# A table of maximum atomic spin moment, mean nearest-neighbour distance and density of states near the Fermi level for crystals of three elements

Below you will find 8 crystals of three elements. Their maximum atomic spin moment, mean nearest-neighbour distance and density of states near the Fermi level were calculated with PBE, and GPAW was the program used. Unlike the other columns, the mean atomic mass comes from the formula alone, not from the calculations.

| crystal | structure | mean atomic mass (u) | max. spin moment of an atom (μB) | mean nearest-neighbour distance (Å) | DOS within 0.2 eV of the Fermi level (states/eV per atom) |
|---|---|---|---|---|---|
| CoNiW2 | P4/mmm | 121.33 | 0.846 | 2.6149 | 1.2 |
| Co2Cu4Ag | C2/m | 68.56 | 1.669 | 2.4830 | 0.8 |
| TaMoO4 | Cmmm | 56.82 | 2.173 | 2.0286 | 0.4 |
| Mn2FeCo | P4mm | 56.16 | 2.624 | 2.4456 | 0.9 |
| CdFe2Hg | Heusler | 106.17 | 2.639 | 2.7846 | 1.8 |
| MnFe3Co2 | P4/mmm | 56.72 | 2.814 | 2.4587 | 0.8 |
| MnCoNi6 | P4/mmm | 58.25 | 3.252 | 2.4825 | 1.2 |
| MnZnNi2 | Pmmm | 59.43 | 3.311 | 2.5189 | 0.4 |

One trend stands out: when the mean nearest-neighbour distance is larger, the mean atomic mass is in most cases higher too. Looking closely, Mn2FeCo and TaMoO4 do not fit the pattern. The mean nearest-neighbour distance is 2.4456 Å for Mn2FeCo and 2.0286 Å for TaMoO4, while the mean atomic mass is 56.16 u for Mn2FeCo and 56.82 u for TaMoO4, so the mean atomic mass of Mn2FeCo is lower. A quick scan shows that the mean nearest-neighbour distance ranges from 2.0286 Å for TaMoO4 up to 2.7846 Å for CdFe2Hg.